### Computed change in volume per atom and distance to the site's neighbours for point defects in crystals that contain cobalt

This table gives calculated values, not measured ones: the change in volume per atom and distance to the site's neighbours of 12 point defects in crystals that contain cobalt, obtained with MACE-MPA-0 in MACE 0.3.16.

| crystal | crystal structure | defect | change in volume (%) | mean distance to neighbours (Å) |
|---|---|---|---|---|
| CoPt | R-3m | 6.25% Zn | 0.502 | 2.743 |
| CoSi2 | fluorite | Sb-doped, cell of 24 atoms | 6.110 | 2.663 |
| Co5Pd | P-6m2 | 5% Fe | 0.551 | 2.584 |
| Co2Cu3 | R-3m | 7.14% Ni | -0.018 | 2.535 |
| CoSe2 | Pa-3 | 6.25% Te | 1.599 | 2.525 |
| Co4Cu3 | P3m1 | 16.7% Ni | -0.546 | 2.513 |
| CoNiSi4 | P4/mmm | Ga-doped, cell of 24 atoms | 3.488 | 2.511 |
| FeCo2Ge | Heusler | 25% Ni | -0.953 | 2.482 |
| BaCo2As2 | I4/mmm | 25% Zn | 2.694 | 2.479 |
| Al4CoNi3 | P4/mmm | Fe-doped, cell of 64 atoms | -0.065 | 2.462 |
| CoNi3Si8 | Pm-3m | 12.5% As | 2.749 | 2.420 |
| Ti3Co7Mo3 | R3m | 14.3% Fe | 0.324 | 2.401 |

FeCo2Ge with 25% Ni marks the lower end of the change in volume per atom values with -0.953 %, and Sb-doped CoSi2 the upper end with 6.110 %. We find no clear link between the change in volume per atom and the distance to the site's neighbours in this set. For the 3 crystals that contain silicon, the mean change in volume per atom comes to 4.116 %. The remaining crystals average 0.454 %.